We calculated the surface energy and mean nearest-neighbour distance of 20 films with (010) faces at the PET-OMAD-S level with UPET. The values are listed in the table below.

| crystal | crystal structure | film | surface energy (J/m²) | mean nearest-neighbour distance (Å) |
|---|---|---|---|---|
| BaLaBi(010) | Imm2 | 5.2 Å | 0.3 | 3.355 |
| Ca2In(010) | Pnma | 8.0 Å | 0.6 | 3.194 |
| ZrNb2(010) | Fmmm | 9.9 Å | 1.7 | 2.777 |
| WMo(010) | Cmmm | 11.1 Å | 3.2 | 2.667 |
| ReSb4(010) | P-1 | 6.5 Å | 0.5 | 2.616 |
| Al3Cu(010) | C2/m | 8.4 Å | 1.1 | 2.585 |
| InBiS2(010) | P2_1/m | 11.1 Å | 0.3 | 2.580 |
| WMo3Si8(010) | Immm | 3.9 Å | 2.4 | 2.536 |
| Al2GaInSb2P2(010) | Cm | 8.3 Å | 0.5 | 2.449 |
| Pd2SiGe(010) | P2_1/m | 7.0 Å | 1.4 | 2.399 |
| Al2GaIn2P5(010) | Cm | 8.0 Å | 0.8 | 2.376 |
| Zr3Hf2C2N3(010) | Immm | 6.8 Å | 1.6 | 2.230 |
| YScIn2N4(010) | C2/m | 5.0 Å | 2.1 | 2.208 |
| Sr2HfO4(010) | Pbam | 15.5 Å | 1.2 | 2.172 |
| Ta2NbC3(010) | Immm | 9.0 Å | 1.6 | 2.140 |
| MgZnO2(010) | C2/m | 7.5 Å | 1.9 | 2.037 |
| GaInN2(010) | Cm | 8.4 Å | 1.5 | 1.961 |
| Si2C(010) | C222_1 | 3.7 Å | 1.0 | 1.837 |
| TiO2(010) | Pbca | 9.2 Å | 1.0 | 1.835 |
| Ge2N2O(010) | Cmc2_1 | 5.8 Å | 1.6 | 1.759 |

No clear relation between the surface energy and the mean nearest-neighbour distance is apparent in this table.